Below are calculated values of the work function and density of states near the Fermi level for 12 films that contain scandium. The method throughout was PBEsol, run in Quantum ESPRESSO.

| crystal | crystal structure | film | work function (eV) | DOS within 0.2 eV of the Fermi level (states/eV per atom) |
|---|---|---|---|---|
| YSc(11-20) | WC type | 10.3 Å | 3.0 | 2.009 |
| Sc2V(11-20) | P-6m2 | 7.0 Å | 3.8 | 1.227 |
| Mg3Sc3Al2(111) | – | 10 Å, Mg at the surface | 4.0 | 1.014 |
| ScTaPt2(010) | Amm2 | 4.4 Å | 4.2 | 0.910 |
| ScTaFeRu(110) | P4mm | 8.7 Å | 4.4 | 0.849 |
| Sc2Se2O(0001) | – | 7 Å, Se at the surface | 4.8 | 0.652 |
| ScAlAg2(110) | Heusler | 4.6 Å | 4.0 | 0.611 |
| ScCu2IN2(11-20) | P-6m2 | 9.7 Å | 4.4 | 0.570 |
| ScBC(11-20) | P6_3/mmc | 5.8 Å | 3.5 | 0.414 |
| ScNbC2(11-20) | R-3m | 7.9 Å | 3.8 | 0.384 |
| Sc2Al3B10(11-20) | – | 8 Å, Sc at the surface | 3.8 | 0.249 |
| Sc2S2O(0001) | – | 7 Å, S at the surface | 5.7 | 0.214 |

As far as this table goes, knowing the work function of a crystal tells one little about its density of states near the Fermi level. For work function, the extremes are Sc2S2O(0001) at 5.7 eV and YSc(11-20) at 3.0 eV, the former being the largest and the latter the smallest in the set.